### Crystals of four elements: mean nearest-neighbour distance and density

Logged here are 13 crystals of four elements with their mean nearest-neighbour distance and density, computed at the MACE-MPA-0 level using MACE.

| crystal | mean nearest-neighbour distance (Å) | density (g/cm³) |
|---|---|---|
| GaTlTeSe (P4mm) | 3.117 | 7.5 |
| TaNbIn2Fe4 (R-3m) | 2.675 | 10.2 |
| TiFe2Co2Ni7 (P-4m2) | 2.492 | 8.3 |
| Ga2In2AsP3 (Cmm2) | 2.469 | 4.6 |
| Zn5CdSe4S2 (R3) | 2.439 | 4.8 |
| KSbSO2 (P4mm) | 2.256 | 3.8 |
| Ta5NbC2N (P1) | 2.174 | 13.8 |
| Sr2AgSbO6 (I4/m) | 2.151 | 5.9 |
| HfTiMoN3 (Pm) | 2.110 | 9.5 |
| CaCdCo4O8 (F-43m) | 1.995 | 5.5 |
| HfTiV2O8 (Cmm2) | 1.948 | 5.7 |
| ScGaCu2O4 (R-3m) | 1.918 | 5.1 |
| Hf2Si3GeN8 (Pm) | 1.805 | 5.8 |

In this table there is no clear relation between density and mean nearest-neighbour distance. Mean density: 9.7 g/cm³ for the 3 crystals that contain nitrogen, 6.1 g/cm³ for all the others.